Computed net spin moments per atom for crystals that contain oxygen

We calculated the net spin moments per atom of 12 crystals that contain oxygen with r2SCAN, using VASP 6.6.1, and list them in the following table. Before the property calculations, each structure was relaxed with PBE+U. Mean atomic masses follow directly from the formulas and are not calculation results.

| crystal | structure | net moment per atom (μB) | mean atomic mass (u) |
|---|---|---|---|
| NaTiMnO4 | Pnma | 0.00 | 27.1 |
| Sr3Ti2MnO9 | P6_3/mmc | 0.20 | 37.2 |
| Rb2Ta4Ni2O13 | C2/m | 0.19 | 58.1 |
| Ba3VO4F | I4/mcm | 0.22 | 60.7 |
| CsCoAsO4 | Pna2_1 | 0.00 | 47.3 |
| SrV2TlO6 | P4/mmm | 0.11 | 49.0 |
| ZnFe8Ni3O16 | Pmm2 | 0.07 | 33.7 |
| Rb2Co3O4 | C2/c | 0.00 | 45.7 |
| V2MnCrO6 | P2_1/m | 1.10 | 30.5 |
| Sr2Y2Ni4O11 | Cmmm | 0.21 | 40.2 |
| RbNiAgO2 | Cccm | 0.00 | 56.8 |
| LiFeSnO4 | Imma | 0.00 | 35.1 |

The 3 crystals that contain vanadium have a mean net spin moment per atom of 0.48 μB, the others one of 0.07 μB. The table shows no clear relation between net spin moment per atom and mean atomic mass.